# Numerical results for crystals of space group C2/m that contain palladium: volume per atom, density, transverse speed of sound and bulk modulus

Listed below are 14 crystals of space group C2/m that contain palladium with their volume per atom, density, transverse speed of sound and bulk modulus, calculated in LAMMPS at the EAM level.

| crystal | volume per atom (Å³) | density (g/cm³) | transverse speed of sound (km/s) | bulk modulus (GPa) |
|---|---|---|---|---|
| Ni3Pd | 12.016 | 9.760 | 2.48 | 155.71 |
| Co2PdPt | 13.009 | 13.383 | 2.23 | 223.84 |
| Co3Pd2 | 12.825 | 10.090 | 2.37 | 186.42 |
| Fe2CoNi3Pd2 | 12.328 | 9.421 | 2.36 | 150.42 |
| Co5Pd2 | 12.357 | 9.743 | 2.36 | 181.85 |
| FeCo2Pd2 | 12.837 | 10.001 | 2.24 | 179.39 |
| Ni2PdPt | 12.838 | 13.545 | 2.05 | 197.34 |
| FePd3 | 13.992 | 11.129 | 2.24 | 195.14 |
| Fe2PdPt | 12.864 | 13.334 | 2.00 | 189.39 |
| CoPd5 | 14.211 | 11.510 | 2.25 | 203.52 |
| FeCo2Pd | 12.148 | 9.573 | 2.31 | 181.62 |
| Fe2CoNi4Pd | 11.731 | 9.056 | 2.54 | 149.98 |
| AgAuPd2 | 15.732 | 13.660 | 1.69 | 163.35 |
| Fe4NiPd2Pt | 12.681 | 11.294 | 2.13 | 157.58 |

- In the table, the bulk modulus of Co2PdPt (223.84 GPa) is the highest, and that of Fe2CoNi4Pd (149.98 GPa) the lowest.
- Crystals with a larger volume per atom tend to have a higher bulk modulus.
- The tendency does not hold for AgAuPd2 compared with Ni2PdPt. Although the volume per atom of AgAuPd2 is larger, at 15.732 Å³ against 12.838 Å³, its bulk modulus of 163.35 GPa is lower than the 197.34 GPa of Ni2PdPt.
- The volume per atom of Ni2PdPt, 12.838 Å³, is close to that of Fe4NiPd2Pt, 12.681 Å³. Their bulk moduli differ clearly: 197.34 GPa against 157.58 GPa.